For 17 films with (11-20) faces that contain nitrogen the table gives surface energy and density of states near the Fermi level, each value calculated at the PBE level with GPAW.

```
crystal        crystal structure    film  surface energy (J/m²)  DOS within 0.2 eV of the Fermi level (states/eV per atom)
Ti2CN(11-20)                R-3m   6.1 Å                   3.10                                                       0.56
ZrTaCN(11-20)               P3m1   4.7 Å                   2.88                                                       0.71
ZrHfCN(11-20)               P3m1   8.0 Å                   2.77                                                       0.51
TaMoN2(11-20)           P6_3/mmc   7.3 Å                   2.66                                                       0.64
ZrHfN2(11-20)              P-6m2   9.5 Å                   2.47                                                       0.50
TaNbN2(11-20)              P-6m2   4.5 Å                   2.45                                                       0.71
HfNbN2(11-20)              P-6m2   6.1 Å                   2.30                                                       0.50
HfVN2(11-20)               P-6m2   8.9 Å                   1.99                                                       0.57
TiMoN2(11-20)              P-6m2   8.7 Å                   1.96                                                       0.68
WSiN2(11-20)                P3m1   8.7 Å                   1.75                                                       0.11
WN(11-20)                WC type  11.5 Å                   1.68                                                       0.51
Nb2CN(11-20)                P3m1   6.6 Å                   1.44                                                       0.57
TiNbN2(11-20)               P3m1   6.4 Å                   1.28                                                       0.59
Ti2NCl(11-20)              P-6m2   7.5 Å                   0.91                                                       0.80
HfWN2(11-20)               P-6m2   5.5 Å                   0.74                                                       0.20
Ca2N(11-20)                 R-3m   3.6 Å                   0.60                                                       0.40
Ti2BrN(11-20)              P-6m2   6.2 Å                   0.48                                                       0.93
```

Sorting by density of states near the Fermi level leaves the surface energies scattered, so for this set there is no clear link between them. Of all the crystals here, the surface energy is highest for Ti2CN(11-20) (3.10 J/m²) and lowest for Ti2BrN(11-20) (0.48 J/m²). The mean surface energy is 2.71 J/m² for the 3 crystals that contain zirconium and 1.67 J/m² for all the rest. For Ti2CN(11-20) and Nb2CN(11-20) the density of states near the Fermi level barely differs (0.56 states/eV per atom, 0.57 states/eV per atom), whereas the surface energy clearly does (3.10 J/m², 1.44 J/m²).